Computed formation energy and lattice parameter a for crystals with the spinel structure that contain sulfur

For 10 crystals with the spinel structure that contain sulfur we calculated the formation energy and lattice parameter a with PBEsol, using VASP. The results are collected in the table below.

```
crystal  formation energy (eV/atom)  a (Å)
Fe2GeS4                      -0.432   9.60
Co2PdS4                      -0.526   9.43
ZnFe2S4                      -0.536   9.53
Fe2NiS4                      -0.546   9.23
Co2NiS4                      -0.590   9.20
Mg2SiS4                      -1.050  10.13
Ti2CuS4                      -1.232   9.87
Y2CdS4                       -1.697  11.14
Y2ZnS4                       -1.701  10.87
Y2MgS4                       -1.924  11.04
```

Of the crystals listed, Fe2GeS4 has the highest formation energy (-0.432 eV/atom) and Y2MgS4 has the lowest formation energy (-1.924 eV/atom). The table shows an inverse tendency between lattice parameter a and formation energy. A larger lattice parameter a mostly comes with a lower formation energy. A counterexample: Fe2GeS4 (lattice parameter a 9.60 Å, formation energy -0.432 eV/atom) and Co2NiS4 (lattice parameter a 9.20 Å, formation energy -0.590 eV/atom). The lattice parameter a of Fe2GeS4 is larger, yet its formation energy is higher. The 3 crystals that contain yttrium have a mean formation energy of -1.774 eV/atom. The others average -0.702 eV/atom.